We calculated the onset of strong absorption and band gap of 9 crystals of four elements using r2SCAN+D3(BJ) as implemented in VASP 6.6.1, and the results are collected in the following table. Unlike the other columns, the mean atomic mass was obtained from the formula rather than from the calculations.

```
crystal            onset of absorption above 10 per μm (eV)  band gap (eV)  mean atomic mass (u)
SiSbTe2S (P1)                                           1.6          0.871                    87
Si2Sb2Te3S3 (P1)                                        1.7          0.925                    78
Ga3SbTe4Se2 (Pm)                                        1.2          0.548                   100
ZnCdC2N4 (R-3m)                                         4.4          2.677                    32
Sc3SbTe4Se2 (Pm)                                        1.8          0.817                    92
Si2Sb2TeS5 (P1)                                         1.9          1.088                    59
Mg4ZnHgAs4 (P3m1)                                       1.8          0.421                    66
Bi3SbTe4Se2 (Pm)                                        1.3          0.444                   142
SbAs3Te4Se2 (Pm)                                        0.9          0.302                   101
```

The onset of strong absorption ranges from 0.9 eV for SbAs3Te4Se2 to 4.4 eV for ZnCdC2N4. Across the table, the onset of strong absorption generally runs opposite to the mean atomic mass: where the mean atomic mass is higher, the onset of strong absorption is usually lower. This trend does not hold for every pair, however. Of Sc3SbTe4Se2 and Si2Sb2Te3S3, Sc3SbTe4Se2 has the higher mean atomic mass (92 u against 78 u), yet its onset of strong absorption (1.8 eV) is higher than that of Si2Sb2Te3S3 (1.7 eV). The 4 crystals that contain selenium have a mean onset of strong absorption of 1.3 eV, while the remaining ones average 2.3 eV.